## Estimated Vickers hardness and Poisson's ratio in crystals of space group Imm2 that contain antimony

This table holds estimated Vickers hardness and Poisson's ratio of 11 crystals of space group Imm2 that contain antimony. Each value is a SevenNet-0 result from SevenNet. Not all of these crystals need be possible to make, and such calculations do not settle it. Some exist only on paper.

```
crystal     estimated Vickers hardness (GPa)  Poisson's ratio
Al4BSbAs4                               4.60            0.308
Al4BSb2As3                              4.32            0.323
Al2B3Sb5                                4.19            0.341
AlGa2SbAs2                              3.23            0.318
AlIn2SbAs2                              2.63            0.332
AlGa3InSb5                              2.25            0.339
In3SbAsP                                2.24            0.344
Ga2InSb3                                2.08            0.338
GaIn4Sb4As                              1.98            0.344
GaIn2Sb3                                1.98            0.343
In3Sb2P                                 1.88            0.357
```

In3Sb2P has the highest Poisson's ratio in the table, 0.357. Al4BSbAs4 has the lowest, 0.308. Crystals with a higher Poisson's ratio mostly have a lower estimated Vickers hardness.

Against the trend, Al2B3Sb5 has a higher Poisson's ratio than AlIn2SbAs2, 0.341 against 0.332, and an estimated Vickers hardness that is higher, 4.19 GPa against 2.63 GPa. Of the crystals listed, 7 contain indium. For them the Poisson's ratio averages 0.342. The remaining crystals average 0.323.